Calculated values of the distance to the site's neighbours, change in volume per atom and density of states near the Fermi level are reported for 16 point defects in crystals that contain titanium. All calculations were performed with VASP 6.6.1 at the PBEsol level.

| crystal | crystal structure | defect | mean distance to neighbours (Å) | change in volume (%) | DOS within 0.4 eV of the Fermi level (states/eV per atom) |
|---|---|---|---|---|---|
| Zr2TiN3 | P2/m | 12.5% Nb | 2.2099 | −1.13 | 0.38 |
| Ti4Al2CN | P-3m1 | Si-doped, cell of 32 atoms | 2.8881 | −1.05 | 0.42 |
| Mg3Zr2Ti2Cd | I4mm | 10% Ta | 3.0243 | −0.79 | 0.73 |
| Ti3AlC | Pm-3m | Ge-doped, cell of 40 atoms | 2.8991 | −0.35 | 0.66 |
| HfTi3C2N2 | P4/mmm | Ru-doped, cell of 32 atoms | 2.2040 | −0.25 | 0.34 |
| TiGe2 | Fddd | 8.33% Ta | 2.7807 | 0.11 | 0.36 |
| TiTa2MoC2 | P3m1 | Nb-doped, cell of 24 atoms | 2.1526 | 0.63 | 0.47 |
| ZrTi2N3 | I4/mmm | Nb-doped, cell of 30 atoms | 2.2156 | 0.64 | 0.40 |
| Cs2TiPCl | P-6m2 | Se-doped, cell of 35 atoms | 2.5741 | 0.96 | 0.58 |
| Ba2TiNbO6 | P4/mmm | Ta-doped, cell of 40 atoms | 2.0100 | 0.98 | 0.22 |
| Hf3Ti5Si8 | Pm | 12.5% Al | 2.6530 | 1.56 | 0.40 |
| ZrTi2 | P6/mmm | 16.7% Y | 3.1073 | 1.66 | 1.12 |
| Ba2TiTaO6 | P4/mmm | 16.7% N | 2.0144 | 1.72 | 0.00 |
| Ti5C2N3 | I4/mmm | 10% Hf | 2.1630 | 2.69 | 0.32 |
| TiTa3Al2C2 | P3m1 | Ge-doped, cell of 32 atoms | 2.3668 | 3.60 | 0.37 |
| TiTaSi4 | P2_1/m | 12.5% Bi | 2.8810 | 11.80 | 0.47 |

- A broad positive correlation between density of states near the Fermi level and distance to the site's neighbours is observed, with a higher density of states near the Fermi level mostly going together with a larger distance to the site's neighbours.
- One counterexample is found in Nb-doped TiTa2MoC2, whose density of states near the Fermi level is higher than that of TiGe2 with 8.33% Ta (0.47 states/eV per atom against 0.36 states/eV per atom) while its distance to the site's neighbours is smaller (2.1526 Å against 2.7807 Å).
- With 1.12 states/eV per atom, the density of states near the Fermi level of ZrTi2 with 16.7% Y is the highest in the set. The lowest density of states near the Fermi level, 0.00 states/eV per atom, is calculated for Ba2TiTaO6 with 16.7% N.
- The 4 crystals that contain zirconium show a mean density of states near the Fermi level of 0.66 states/eV per atom, compared with 0.38 states/eV per atom for the remaining ones.